### Values of change in volume per atom and distance to the site's neighbours in zirconium-doped crystals

This table covers 10 zirconium-doped crystals. Their change in volume per atom and distance to the site's neighbours were obtained from calculations with EAM in LAMMPS 22 Jul 2025.

```
crystal  crystal structure                      defect  change in volume (%)  mean distance to neighbours (Å)
Ti                     hcp  Zr-doped, cell of 36 atoms                   0.7                           2.9662
Pd                     fcc  Zr-doped, cell of 27 atoms                   2.3                           2.8048
Au                     fcc  Zr-doped, cell of 27 atoms                   2.0                           2.9285
WMo                   Pmm2  Zr-doped, cell of 32 atoms                   0.7                           2.7774
TiW7                  P2/m  Zr-doped, cell of 32 atoms                   0.4                           2.7983
TaMo             CsCl type  Zr-doped, cell of 32 atoms                   0.6                           2.8281
FeNi3           Cu3Au type  Zr-doped, cell of 32 atoms                   1.1                           2.5828
TaCo2          cubic Laves  Zr-doped, cell of 24 atoms                   0.8                           2.8791
Mo                     bcc  Zr-doped, cell of 32 atoms                   0.8                           2.7687
WMo2             CdI2 type  Zr-doped, cell of 27 atoms                   0.9                           2.7745
```

In these crystals, the change in volume per atom and the distance to the site's neighbours do not appear to be related in any clear way. Of all entries, the largest change in volume per atom belongs to Zr-doped Pd (2.3 %) and the smallest change in volume per atom to Zr-doped TiW7 (0.4 %).